## Crystals of space group P4/nmm that contain palladium: lattice parameter a, formation energy, density of states near the Fermi level and density

We calculated the lattice parameter a, formation energy, density of states near the Fermi level and density of 14 crystals of space group P4/nmm that contain palladium with r2SCAN. The calculations were run in VASP 6.6.1. The results are in the table.

```
crystal   a (Å)  formation energy (eV/atom)  DOS within 0.2 eV of the Fermi level (states/eV per atom)  density (g/cm³)
NiPdGe     3.61                      −0.450                                                        0.2            9.742
SrPd2Sb2   4.68                      −0.840                                                        0.4            7.697
YPd2Sb2    4.43                      −0.781                                                        0.5            8.201
TaPd       3.29                      −0.375                                                        0.5           14.507
PdSiGe     3.67                       0.009                                                        0.6            7.017
PdWGe      3.81                       0.062                                                        0.6           12.495
PdMoGe     3.78                      −0.079                                                        0.6            9.583
TaPdGe     3.87                      −0.199                                                        0.6           11.815
PdIrGe     3.89                      −0.264                                                        0.6           13.009
NbPdGe     3.84                      −0.280                                                        0.7            9.011
HfPdGe     4.04                      −0.317                                                        0.7           10.940
TiPdGe     3.78                      −0.438                                                        0.7            7.879
VPdGe      3.67                      −0.279                                                        0.9            8.570
TiPd       3.23                      −0.540                                                        1.0            8.130
```

There is no clear trend between density of states near the Fermi level and lattice parameter a in this set of crystals. We can follow one element down its group: VPdGe 3.67 Å, NbPdGe 3.84 Å, TaPdGe 3.87 Å. The lattice parameter a grows from each crystal to the next.